**Crystals with the Heusler structure and their calculated elastic constant C12 and density of states near the Fermi level**

The table below lists the elastic constant C12 and density of states near the Fermi level of 11 crystals with the Heusler structure, all calculated with r2SCAN in GPAW.

| crystal | C12 (GPa) | DOS within 0.2 eV of the Fermi level (states/eV per atom) |
|---|---|---|
| LiPd2Sn | 113 | 0.38 |
| LiPd2Si | 139 | 0.40 |
| MnPd2Sb | 130 | 0.33 |
| Li2AgSn | 41 | 0.28 |
| LiGa2Co | 105 | 0.51 |
| LiPd2Ge | 130 | 0.42 |
| Ca2LiGa | 20 | 0.49 |
| LiGa2Pt | 109 | 0.22 |
| LiInAg2 | 66 | 0.27 |
| MnPd2Sn | 134 | 0.38 |
| Li2InAg | 36 | 0.29 |

The density of states near the Fermi level ranges from 0.22 states/eV per atom for LiGa2Pt to 0.51 states/eV per atom for LiGa2Co. The elastic constant C12 does not follow the density of states near the Fermi level in any recognisable way here. Averaged over the 3 crystals that contain silver, the density of states near the Fermi level is 0.28 states/eV per atom. For the remaining crystals the mean is 0.39 states/eV per atom.